Calculations with LDA in CP2K give the density of states near the Fermi level and elastic constant C13 shown here. The set holds 7 crystals of space group R3m that contain tellurium.

```
crystal	DOS within 0.2 eV of the Fermi level (states/eV per atom)	C13 (GPa)
InTlTe3	0.48	39.54
Hg2TeS	0.08	39.07
InBiSb2Te6	0.08	30.51
GaSbTe3	0.33	29.46
In2GeTe3S	0.22	27.97
ZrTiPTe2	0.43	25.77
ScInGeTe4	0.33	24.08
```

InTlTe3 and Hg2TeS have nearly the same elastic constant C13, 39.54 GPa and 39.07 GPa. Their density of states near the Fermi level differs clearly: 0.48 states/eV per atom against 0.08 states/eV per atom. In this table, elastic constant C13 and density of states near the Fermi level show no clear relation.